We calculate the transverse speeds of sound of 10 crystals of space group P1 that contain phosphorus with GFN1-xTB, using tblite, and collect the results below. Unlike the other columns, the mean atomic mass follows from the formula rather than from the calculations.

| crystal | mean atomic mass (u) | transverse speed of sound (km/s) |
|---|---|---|
| Al3Ga2InAs4P2 | 58.1 | 2.382 |
| AlGa3In2As3P3 | 65.3 | 2.513 |
| AlGa5As4P2 | 61.4 | 2.604 |
| Al2Ga4As5P | 61.5 | 2.653 |
| AlGa4InAs3P3 | 61.5 | 2.670 |
| Ga4InAs2P3 | 63.6 | 2.723 |
| AlGa3In2AsP5 | 58.0 | 2.820 |
| Al3Ga3AsP5 | 43.3 | 3.307 |
| Al6GaBP8 | 30.6 | 3.943 |
| B4AsPN2 | 22.1 | 5.120 |

B4AsPN2 tops the table in transverse speed of sound with 5.120 km/s. Al3Ga2InAs4P2 sits at the bottom with 2.382 km/s. Crystals with a higher mean atomic mass mostly have a lower transverse speed of sound. The trend fails for Ga4InAs2P3 against Al3Ga2InAs4P2: Ga4InAs2P3 leads in mean atomic mass (63.6 u against 58.1 u), but its transverse speed of sound is higher (2.723 km/s against 2.382 km/s). Averaged over the 5 crystals that contain indium, the transverse speed of sound is 2.622 km/s. The other crystals average 3.525 km/s.